Calculations with HSE06@PBE in GPAW 26.7.0 give the minimum direct gaps of 18 crystals that contain aluminium. The table collects the results. The geometries were not relaxed with the same method. They had been relaxed with PBEsol in advance. The mean atomic mass in the table was not computed. It is fixed by the chemical formula.

| crystal | structure | mean atomic mass (u) | minimum direct gap (eV) |
|---|---|---|---|
| Al2BN3 | I-4m2 | 17.8 | 4.6 |
| AlInB2P4 | Amm2 | 35.9 | 1.1 |
| TaAlO4 | Cmmm | 45.3 | 3.8 |
| Al2GaN3 | P6_3mc | 27.6 | 4.6 |
| AlF3 | R-3c | 21.0 | 10.2 |
| LuAl2GaO6 | R3 | 39.5 | 6.0 |
| BaAlBO3F2 | P-62c | 32.6 | 8.4 |
| GaAl3N4 | P-43m | 25.8 | 4.7 |
| AlHO2 | Pmn2_1 | 15.0 | 8.0 |
| AlInO3 | R3c | 38.0 | 4.0 |
| AlGa5Sb6 | R3 | 92.2 | 0.7 |
| Al5InP6 | Pmm2 | 36.3 | 2.1 |
| Li3Al2GaO6 | C2/m | 20.0 | 7.3 |
| Al2B2AsP3 | Amm2 | 30.4 | 1.3 |
| LiAlTe2 | I-42d | 72.3 | 3.0 |
| AlGaO3 | R-3 | 28.9 | 6.0 |
| Al3InAs3N | Cm | 54.3 | 1.2 |
| Y2AlN3 | R3 | 41.1 | 3.6 |

The minimum direct gap spans a range from 0.7 eV for AlGa5Sb6 to 10.2 eV for AlF3. On the whole, the mean atomic mass is lower where the minimum direct gap is larger. This is a tendency, not a law. Compare BaAlBO3F2 and Al2BN3. The minimum direct gap of BaAlBO3F2 is larger, at 8.4 eV against 4.6 eV. Yet its mean atomic mass is higher: 32.6 u against 17.8 u. Another exception appears when TaAlO4 is compared with AlInB2P4. TaAlO4 has a larger minimum direct gap (3.8 eV against 1.1 eV). Its mean atomic mass is still higher (45.3 u against 35.9 u). The mean minimum direct gap is 1.5 eV among the 3 crystals that contain phosphorus. It is 5.1 eV among all other entries.